Calculated Poisson's ratio and lattice parameter a of crystals with the cubic perovskite structure that contain oxygen

For 9 crystals with the cubic perovskite structure that contain oxygen, we collect here the Poisson's ratio and lattice parameter a as obtained from CHGNet 0.3.0 calculations carried out in the chgnet package.

```
crystal	Poisson's ratio	a (Å)
SrZrO3	0.316	4.198
SrSnO3	0.310	4.114
BaNbO3	0.342	4.153
CaSnO3	0.331	4.067
MgSnO3	0.381	4.029
BaIrO3	0.398	4.085
MgTaO3	0.380	4.008
MgVO3	0.387	3.799
BaZrO3	0.299	4.255
```

In most cases, a crystal with a larger lattice parameter a than another has a lower Poisson's ratio. An example of an exception is provided by BaIrO3 and MgTaO3. The lattice parameter a is larger for BaIrO3 (4.085 Å) than for MgTaO3 (4.008 Å), but the Poisson's ratio is higher for BaIrO3, at 0.398 against 0.380.

With lattice parameters a of 4.067 Å and 4.085 Å, CaSnO3 and BaIrO3 are almost alike in this respect, but their Poisson's ratios, 0.331 and 0.398, are clearly apart. In the sequence MgSnO3 0.381, CaSnO3 0.331, SrSnO3 0.310, where only one element changes down a group, each step brings a decrease in Poisson's ratio.